# Crystals of space group I-42m and their calculated volume per atom and density

The volume per atom and density of the 10 crystals of space group I-42m in the following table are calculated values, obtained with SevenNet-l3i5+D3(BJ) as implemented in SevenNet. Unlike the other columns, the mean atomic mass is derived from the formula rather than calculated.

| crystal | mean atomic mass (u) | volume per atom (Å³) | density (g/cm³) |
|---|---|---|---|
| NaLaPb2O6 | 67 | 14.628 | 7.632 |
| ZrHf3O8 | 63 | 11.152 | 9.364 |
| Hf3TiO8 | 59 | 10.844 | 9.077 |
| Cs3TaO8 | 59 | 19.340 | 5.063 |
| AlGaAg2S4 | 55 | 21.083 | 4.339 |
| Cu2ZnSnS4 | 55 | 19.518 | 4.673 |
| ZrHf2TiO8 | 52 | 10.995 | 7.854 |
| Rb3TaO8 | 47 | 16.981 | 4.607 |
| Zr2HfTiO8 | 45 | 11.094 | 6.696 |
| K3TaO8 | 36 | 15.308 | 3.853 |

The density is highest for ZrHf3O8, at 9.364 g/cm³, and lowest for K3TaO8, at 3.853 g/cm³. There is a general tendency for the density to be lower in crystals whose volume per atom is larger. The tendency does not hold for every pair. Cu2ZnSnS4 has the larger volume per atom (19.518 Å³ against 15.308 Å³ for K3TaO8), yet its density of 4.673 g/cm³ is higher than that of K3TaO8, at 3.853 g/cm³. The atoms of Cu2ZnSnS4 are heavier on average than those of K3TaO8, 55 u compared with 36 u, and this is why Cu2ZnSnS4 is the denser crystal although its volume per atom is larger. Density is simply mean atomic mass divided by volume per atom. A further exception concerns ZrHf3O8 and ZrHf2TiO8: ZrHf3O8 has the larger volume per atom of the two, 11.152 Å³ against 10.995 Å³, yet its density is higher than that of ZrHf2TiO8, with 9.364 g/cm³ compared with 7.854 g/cm³. The higher density of ZrHf3O8 compared with ZrHf2TiO8, despite its larger volume per atom, follows from its heavier atoms: the mean atomic mass is 63 u for ZrHf3O8 and 52 u for ZrHf2TiO8. Since density is mean atomic mass over volume per atom, the heavier atoms outweigh the extra room they take up. Going down the group in the series K3TaO8 3.853 g/cm³, Rb3TaO8 4.607 g/cm³, Cs3TaO8 5.063 g/cm³, the density rises at each step. ZrHf3O8 and Zr2HfTiO8 have nearly the same volume per atom, 11.152 Å³ and 11.094 Å³, but clearly different values of the density, 9.364 g/cm³ and 6.696 g/cm³.